We worked through 8 crystals of space group P6_3/mmc in MACE, computing the density, maximum zone-centre phonon frequency without LO shift and minimum optical phonon frequency of each with MACE-MPA-0, and the results went into the table below.

\begin{tabular}{lrrr}
\hline
crystal & density (g/cm³) & max. phonon at Γ, no LO shift (cm⁻¹) & min. optical phonon at Γ (cm⁻¹) \\
\hline
TiP & 4.2 & 350 & 126.7 \\
TaSn & 9.2 & 184 & -66.2 \\
V2InN & 7.4 & 392 & 40.7 \\
LiNbO2 & 5.4 & 535 & 63.0 \\
ZrP & 5.4 & 357 & 95.1 \\
HfP & 9.7 & 353 & 72.7 \\
Si & 2.3 & 420 & 137.0 \\
La & 6.2 & 75 & 30.4 \\
\hline
\end{tabular}

As a tendency rather than a strict rule, the crystals with the higher densities had the lower minimum optical phonon frequencies. Take HfP and La. HfP had a higher density (9.7 g/cm³ vs. 6.2 g/cm³) but a higher minimum optical phonon frequency (72.7 cm⁻¹ vs. 30.4 cm⁻¹), which went against the trend. Down the group, TiP 126.7 cm⁻¹, ZrP 95.1 cm⁻¹, HfP 72.7 cm⁻¹, each step gave a smaller value of minimum optical phonon frequency than the one before. We wrote the imaginary phonon frequencies as negative numbers in the table. Wherever one showed up, it told us the structure was not stable as it stood.